Calculated formation energy, band gap and mean nearest-neighbour distance are tabulated for 7 crystals of space group C2/m. Calculations were done with rVV10 in the unnamed plane-wave code. Mean atomic masses are taken from the formulas, not from the calculations.

| crystal | formation energy (eV/atom) | mean atomic mass (u) | band gap (eV) | mean nearest-neighbour distance (Å) |
|---|---|---|---|---|
| ScBN2 | -1.17 | 21 | 0.0 | 1.655 |
| Al2Se5 | -0.57 | 64 | 1.1 | 2.452 |
| ZrTiS4 | -1.55 | 45 | 0.3 | 2.484 |
| ZrTiSe4 | -1.18 | 76 | 0.0 | 2.626 |
| GeSnSb4S8 | -0.40 | 67 | 0.4 | 2.721 |
| BiAsTe3 | -0.08 | 133 | 0.0 | 2.975 |
| Bi4Sb2Te9 | -0.19 | 149 | 0.2 | 3.122 |

Knowing the mean atomic mass of a crystal here says little about its band gap.